### Computed values of distance to the site's neighbours and change in volume per atom for bismuth-doped crystals

For 14 bismuth-doped crystals, the distance to the site's neighbours and change in volume per atom were calculated with r2SCAN, using the unnamed code, and the results are collected in the following table.

| crystal | crystal structure | defect | mean distance to neighbours (Å) | change in volume (%) |
|---|---|---|---|---|
| Te | P3_221 | Bi-doped, cell of 27 atoms | 2.9944 | -0.8 |
| MgZnCdTe3 | P3m1 | Bi-doped, cell of 36 atoms | 2.8342 | 0.2 |
| HgTe | zinc blende | Bi-doped, cell of 32 atoms | 2.8131 | 0.3 |
| ZnCd3HgSe5 | Cm | Bi-doped, cell of 40 atoms | 2.7983 | 1.3 |
| Ti | P6/mmm | Bi-doped, cell of 36 atoms | 2.9393 | 1.5 |
| HgSe | zinc blende | Bi-doped, cell of 32 atoms | 2.7923 | 1.6 |
| Sr2As | I4/mmm | Bi-doped, cell of 30 atoms | 3.4912 | 1.9 |
| ZnS | R3m | Bi-doped, cell of 40 atoms | 2.5959 | 2.4 |
| GaN | zinc blende | Bi-doped, cell of 54 atoms | 2.2506 | 2.6 |
| Hf3N4 | I-43d | Bi-doped, cell of 28 atoms | 2.4492 | 3.1 |
| WO3 | P2_1/c | Bi-doped, cell of 32 atoms | 2.0713 | 3.7 |
| MoSiC2 | R3m | Bi-doped, cell of 28 atoms | 2.2998 | 4.5 |
| MnF2 | P4_2/mnm | Bi-doped, cell of 24 atoms | 2.4118 | 5.6 |
| Cu2O | Pn-3m | Bi-doped, cell of 24 atoms | 2.3441 | 6.2 |

Crystals with a larger distance to the site's neighbours are generally found to have a smaller change in volume per atom, although the trend is not followed in every case. Exceptions do occur. For Bi-doped Sr2As, a distance to the site's neighbours of 3.4912 Å is found together with a change in volume per atom of 1.9 %, and for Bi-doped HgTe, a distance to the site's neighbours of 2.8131 Å together with a change in volume per atom of 0.3 %. Thus Bi-doped Sr2As has the larger distance to the site's neighbours, but its change in volume per atom is larger. For the 3 crystals that contain tellurium, the change in volume per atom averages -0.1 %. The remaining crystals average 3.1 %.